The following table gives 12 crystals of space group P3m1 together with their effective hole masses, as obtained from PBE calculations run in CP2K 2026.2. The structures themselves come from an earlier relaxation with PBEsol, not from the method used for the properties. The mean atomic mass in the table is not a calculated result. It follows directly from the chemical formula.

```
crystal	mean atomic mass (u)	hole mass (mₑ)
YScGaN3	40.93	0.63
YScAlN3	33.81	0.43
ZrSi3O8	25.29	1.68
Mg3ZnO4	25.29	1.00
ScAlGa2N4	33.43	0.78
Y3Al2InN6	43.30	0.50
YScInN3	48.45	0.60
Ga3InB2N6	35.80	0.75
YInN2	57.94	2.55
Hf2SiPbO8	60.02	3.96
ScAlGaN3	30.61	0.69
ZnSnSe2	85.51	0.36
```

The effective hole mass ranges from 0.36 mₑ for ZnSnSe2 up to 3.96 mₑ for Hf2SiPbO8. In this table the effective hole mass and the mean atomic mass show no clear relation to each other. The mean effective hole mass is 2.21 mₑ for the 3 crystals that contain oxygen and 0.81 mₑ for all other crystals in the table.